Calculations with HSE06, run in VASP, provide the band gaps of the 12 crystals of three elements in the table below. PBEsol provides the relaxed crystal structures that these calculations start from. The formula alone fixes the mean atomic mass, so this column does not depend on the calculations.

\begin{tabular}{lrr}
\hline
crystal & band gap (eV) & mean atomic mass (u) \\
\hline
ScTaO4 (C2/c) & 5.3 & 48.3 \\
LaScO3 (I4/mcm) & 4.7 & 46.4 \\
Ge2OF5 (C2/m) & 4.6 & 32.0 \\
ZrTiO4 (P2\_1/c) & 3.7 & 33.8 \\
HfGe3O8 (P2/m) & 3.4 & 43.7 \\
HfSnO4 (P-4m2) & 3.3 & 60.2 \\
NaCdCl3 (cubic perovskite) & 3.3 & 48.4 \\
Al2CdSe4 (I-4) & 3.1 & 68.9 \\
Ba3SeS2 (P-3m1) & 2.9 & 92.5 \\
In2BiSb (P4mm) & 0.0 & 140.1 \\
Hf3CrN4 (Pm-3m) & 0.0 & 80.4 \\
Cd4As2S (P3m1) & 0.0 & 90.2 \\
\hline
\end{tabular}

If we average over the 6 crystals that contain oxygen, we obtain a band gap of 4.2 eV. The remaining crystals give 1.6 eV. When we move to crystals whose band gap is larger, the mean atomic mass mostly becomes lower. The tendency does not hold for ScTaO4 and ZrTiO4. Although ScTaO4 has a larger band gap (5.3 eV against 3.7 eV), its mean atomic mass is higher than that of ZrTiO4 (48.3 u against 33.8 u).